**Table of maximum atomic spin moment and density of states near the Fermi level for crystals of space group Pmm2**

The table lists the maximum atomic spin moment and density of states near the Fermi level of 9 crystals of space group Pmm2, as calculated with r2SCAN in VASP.

| crystal | max. spin moment of an atom (μB) | DOS within 0.2 eV of the Fermi level (states/eV per atom) |
|---|---|---|
| Sc2TiNbAg4 | 1.3 | 1.0 |
| Co6NiRu | 1.9 | 0.9 |
| Co2NiCu | 1.9 | 0.8 |
| Co2AgSn | 1.9 | 0.6 |
| MgCoPI | 2.1 | 0.3 |
| Cr2TlBiO6 | 2.2 | 0.3 |
| MnFeCo2Ni4 | 3.6 | 0.6 |
| MnCoNiPd | 3.9 | 0.5 |
| Mn2FePd4Pt | 4.2 | 0.5 |

The maximum atomic spin moment mostly decreases as the density of states near the Fermi level increases. MnFeCo2Ni4 does not follow this tendency. Compared with MgCoPI, it has the higher density of states near the Fermi level (0.6 states/eV per atom against 0.3 states/eV per atom), but the larger maximum atomic spin moment (3.6 μB against 2.1 μB). MnCoNiPd and Cr2TlBiO6 also run counter to the tendency, since for MnCoNiPd a higher density of states near the Fermi level (0.5 states/eV per atom vs. 0.3 states/eV per atom for Cr2TlBiO6) is accompanied by a larger maximum atomic spin moment (3.9 μB vs. 2.2 μB for Cr2TlBiO6). A mean maximum atomic spin moment of 3.9 μB is found for the 3 crystals that contain manganese, compared with 1.9 μB for the rest.